## Crystals of space group C2: density, formation energy and mean nearest-neighbour distance

Below you'll find density, formation energy and mean nearest-neighbour distance of 20 crystals of space group C2, as calculated with MACE-MPA-0 in MACE. Mean atomic masses are taken from the formulas rather than calculated.

| crystal | density (g/cm³) | formation energy (eV/atom) | mean atomic mass (u) | mean nearest-neighbour distance (Å) |
|---|---|---|---|---|
| CuAuSn4Pb4 | 9.50 | 0.00 | 156.4 | 2.8562 |
| Au5Sn | 16.07 | -0.03 | 183.9 | 2.9574 |
| CsVAs2Te7 | 4.53 | -0.19 | 111.5 | 2.7500 |
| Mg3BeGe4P8 | 3.03 | -0.27 | 38.8 | 2.3371 |
| Ta2WSi4Ge2 | 10.18 | -0.30 | 89.3 | 2.5786 |
| Cu2GePbSe2S2 | 5.74 | -0.30 | 78.6 | 2.3938 |
| SnSeS | 4.09 | -0.32 | 76.6 | 2.4776 |
| In2CuAgTe2Se2 | 5.61 | -0.37 | 101.8 | 2.5851 |
| HfTaSi2Ge2 | 9.67 | -0.37 | 93.5 | 2.6523 |
| CsCrP2Se7 | 3.86 | -0.42 | 72.7 | 2.3974 |
| RbK3Pd6Te8 | 5.54 | -0.63 | 103.4 | 2.9109 |
| YSc2Al2GaN6 | 4.93 | -1.22 | 32.2 | 2.0972 |
| K6TaNbO16 | 3.23 | -1.58 | 31.9 | 1.8532 |
| GeO2 | 2.87 | -1.76 | 34.9 | 1.7630 |
| TiSn2O6 | 5.33 | -2.17 | 42.4 | 1.9372 |
| Al3As2PO12 | 2.88 | -2.38 | 25.2 | 1.6675 |
| Si2SnO6 | 3.36 | -2.47 | 30.1 | 1.6679 |
| ZrSi2GeO8 | 2.80 | -2.71 | 29.0 | 1.6738 |
| Zr2SiGeO8 | 2.29 | -2.79 | 34.3 | 1.7432 |
| LaYSi2O7 | 4.24 | -3.38 | 36.0 | 1.7686 |

In general, a higher formation energy comes with a larger mean nearest-neighbour distance in this table. Against the tendency, Mg3BeGe4P8 and RbK3Pd6Te8 stand the other way round in mean nearest-neighbour distance: Mg3BeGe4P8 has the higher formation energy (-0.27 eV/atom vs. -0.63 eV/atom), but a mean nearest-neighbour distance of 2.3371 Å, which is smaller than 2.9109 Å. The highest formation energy in the table belongs to CuAuSn4Pb4 at 0.00 eV/atom, and the lowest to LaYSi2O7 at -3.38 eV/atom. Averaged over the 8 crystals that contain oxygen, the formation energy is -2.40 eV/atom, compared with -0.37 eV/atom for the rest.